## Calculated elastic constant C44, elastic constant C11, Poisson's ratio and shear modulus of crystals of two elements

This table covers 13 crystals of two elements. For each it gives elastic constant C44, elastic constant C11, Poisson's ratio and shear modulus, as calculated with MACE-MPA-0 using MACE 0.3.16.

| crystal | C44 (GPa) | C11 (GPa) | Poisson's ratio | shear modulus (GPa) |
|---|---|---|---|---|
| Cs3Sr (Cu3Au type) | 2.44 | 4.7 | 0.274 | 1.8 |
| NaPb (P4/mmm) | 14.15 | 47.9 | 0.290 | 11.8 |
| Ba2Te3 (I4_1md) | 8.87 | 58.8 | 0.307 | 12.2 |
| TiAg (CsCl type) | 66.95 | 108.8 | 0.378 | 27.1 |
| InPd (CsCl type) | 43.61 | 116.9 | 0.395 | 23.7 |
| Co2Te3 (R-3) | 36.20 | 137.5 | 0.281 | 36.6 |
| SiGe (R-3m) | 41.06 | 148.9 | 0.250 | 47.0 |
| AgPt3 (Cu3Au type) | 79.58 | 235.6 | 0.358 | 58.5 |
| ThIr2 (cubic Laves) | 62.51 | 250.2 | 0.398 | 46.2 |
| TiC (zinc blende) | 69.65 | 261.8 | 0.368 | 58.4 |
| Ni7Pd (Fm-3m) | 129.11 | 280.6 | 0.306 | 92.0 |
| Co2Cu (P-3m1) | 72.54 | 323.9 | 0.287 | 87.3 |
| B6Sb (R-3m) | 77.83 | 327.1 | 0.286 | 86.1 |

- At 92.0 GPa, the shear modulus of Ni7Pd is the highest here. The shear modulus of Cs3Sr, 1.8 GPa, is the lowest.
- A higher elastic constant C11 goes with a higher shear modulus in most cases here.
- B6Sb and Ni7Pd go against this. The elastic constant C11 of B6Sb is higher, 327.1 GPa against 280.6 GPa. Yet its shear modulus is lower, 86.1 GPa against 92.0 GPa.